Mean nearest-neighbour distance, minimum optical phonon frequency, density and formation energy for a set of crystals of space group Fmmm

Listed below are 9 crystals of space group Fmmm with their mean nearest-neighbour distance, minimum optical phonon frequency, density and formation energy. These are calculated values, obtained with SevenNet-0 in SevenNet.

```
crystal   mean nearest-neighbour distance (Å)  min. optical phonon at Γ (cm⁻¹)  density (g/cm³)  formation energy (eV/atom)
WMo2                                     2.72                            76.78            12.95                     −0.0219
TaW2Si6                                  2.61                            77.60             9.39                     −0.3978
NbW2Si6                                  2.62                            74.70             8.19                     −0.4186
VW2Si6                                   2.59                            81.40             8.07                     −0.4359
Ti3Mn4Mo                                 2.57                            65.87             7.18                     −0.3368
GaInTeSe                                 2.74                           −38.56             5.50                     −0.4146
GaInTeS                                  2.80                           −75.44             5.07                     −0.2668
CaSbBr                                   2.93                            19.45             4.42                     −1.1904
Rb2Co3S4                                 2.46                           −57.34             4.14                     −0.6101
```

The minimum optical phonon frequency is highest for VW2Si6 and lowest for GaInTeS, at 81.40 cm⁻¹ and −75.44 cm⁻¹. There is a general tendency for the minimum optical phonon frequency to be higher where the density is higher. An exception can be seen in WMo2, whose density (12.95 g/cm³) is higher than that of VW2Si6 (8.07 g/cm³), while its minimum optical phonon frequency (76.78 cm⁻¹) is lower than that of VW2Si6 (81.40 cm⁻¹). For VW2Si6 81.40 cm⁻¹, NbW2Si6 74.70 cm⁻¹, TaW2Si6 77.60 cm⁻¹, in which one element is replaced by the next one down its group, the minimum optical phonon frequency follows no consistent direction. The 4 crystals that contain tungsten have a mean minimum optical phonon frequency of 77.62 cm⁻¹, the others one of −17.20 cm⁻¹. Regarding the phonon frequencies listed in the table, please read any negative entry as an imaginary frequency. Such a mode means the structure, as given, is not stable.